This table gives density of states near the Fermi level, distance to the site's neighbours and change in volume per atom for 15 point defects in crystals that contain nickel, all values calculated with r2SCAN in the unnamed plane-wave code.

\begin{tabular}{lrrrrr}
\hline
crystal & crystal structure & defect & DOS within 0.4 eV of the Fermi level (states/eV per atom) & mean distance to neighbours (Å) & change in volume (\%) \\
\hline
Co2NiSi6 & P-3m1 & Sb-doped, cell of 36 atoms & 0.20 & 2.42 & 2.32 \\
TiCoNiSi6 & P3m1 & Ge-doped, cell of 36 atoms & 0.25 & 2.60 & 0.58 \\
CoNiSi4 & P4/mmm & Fe-doped, cell of 24 atoms & 0.25 & 2.29 & -0.12 \\
NiSi2 & fluorite & Sb-doped, cell of 24 atoms & 0.30 & 2.46 & 4.46 \\
NiPd2PtGe4 & Pm & 25\% As & 0.35 & 2.56 & 1.73 \\
Ti2Al9Ni2Cu2 & P3m1 & 16.7\% Co & 0.44 & 2.60 & -0.06 \\
Al3NiCuPt & R3m & 25\% Pb & 0.45 & 2.75 & 3.75 \\
LiNi2P2 & I4/mmm & Mg-doped, cell of 25 atoms & 0.48 & 2.91 & 0.62 \\
Ti3NiSi4 & Pm & 12.5\% Ge & 0.50 & 2.62 & 0.91 \\
Ni2Ge & P6\_3/mmc & Co-doped, cell of 36 atoms & 0.57 & 2.60 & -0.15 \\
LaNi2P2 & I4/mmm & 25\% S & 0.65 & 2.47 & 4.89 \\
KNi2Se2 & I4/mmm & Mn-doped, cell of 25 atoms & 0.66 & 2.49 & 3.23 \\
FeNi3 & Cu3Au type & Si-doped, cell of 32 atoms & 0.66 & 2.49 & 0.25 \\
Co5Ni4 & I4/mmm & Au-doped, cell of 27 atoms & 0.91 & 2.56 & 2.57 \\
Ni3Pt & Cu3Au type & 25\% Ag & 1.13 & 2.59 & 0.44 \\
\hline
\end{tabular}

No consistent connection between density of states near the Fermi level and distance to the site's neighbours appears in the table. Averaged over the 4 crystals that contain cobalt, the distance to the site's neighbours is 2.47 Å, compared with 2.59 Å for the rest.